Minimum direct gaps for a set of crystals that contain sulfur

For 8 crystals that contain sulfur, the minimum direct gaps were calculated in VASP 6.6.1 at the MN12-SX level and are listed below. The crystal structures had been relaxed with r2SCAN before these calculations. Mean atomic masses were derived from the formulas, not obtained from the calculations.

| crystal | mean atomic mass (u) | minimum direct gap (eV) |
|---|---|---|
| AlPS4 (I-4) | 31 | 3.95 |
| AlGaS2 (I4/mcm) | 40 | 1.37 |
| Ga2S3 (Cc) | 47 | 3.01 |
| AlGaCu2Se2S2 (C2) | 56 | 2.25 |
| Zn3HgS4 (P3m1) | 66 | 1.76 |
| ZnCd2SeS2 (Imm2) | 72 | 2.01 |
| SrBi2S6 (P-31m) | 78 | 0.82 |
| Cd2HgSeS2 (Imm2) | 95 | 1.08 |

Of all entries, AlPS4 has the largest minimum direct gap at 3.95 eV, while SrBi2S6 has the smallest at 0.82 eV. Crystals with a larger minimum direct gap mostly have a lower mean atomic mass, though not in every case. One exception: AlGaCu2Se2S2 has the larger minimum direct gap (2.25 eV against 1.37 eV for AlGaS2), yet its mean atomic mass (56 u) is higher than that of AlGaS2 (40 u).